**Formation energies of crystals of two elements**

Here are 14 crystals of two elements. The columns show formation energies. These are calculated values. The method is PBE, and the program is VASP. The atomic mass values are not results of the calculations. They follow from the composition in the formula.

```
crystal   structure  mean atomic mass (u)  formation energy (eV/atom)
NbMo3    Cu3Au type                 95.19                        0.42
MnCu2          Pnma                 60.68                        0.09
Ni3Ru4         C2/m                 82.91                        0.08
PbBi           R-3m                208.09                        0.05
Ni2Mo3         C2/m                 81.05                       −0.02
FeNi           Cmmm                 57.27                       −0.04
AuPd           Imm2                151.69                       −0.08
FePt5         P-3m1                171.87                       −0.08
MgAg3          Imm2                 86.98                       −0.13
NbAl         P4/mmm                 59.94                       −0.29
AlAu           R-3m                111.98                       −0.31
MgPd3          Cmmm                 85.89                       −0.45
Li3Sb         Fm-3m                 35.65                       −0.64
DyBi      NiAs type                185.74                       −0.82
```

The top value of the formation energy belongs to NbMo3: 0.42 eV/atom. The bottom value belongs to DyBi: −0.82 eV/atom. Compare the mean atomic mass with the formation energy. No clear pattern appears.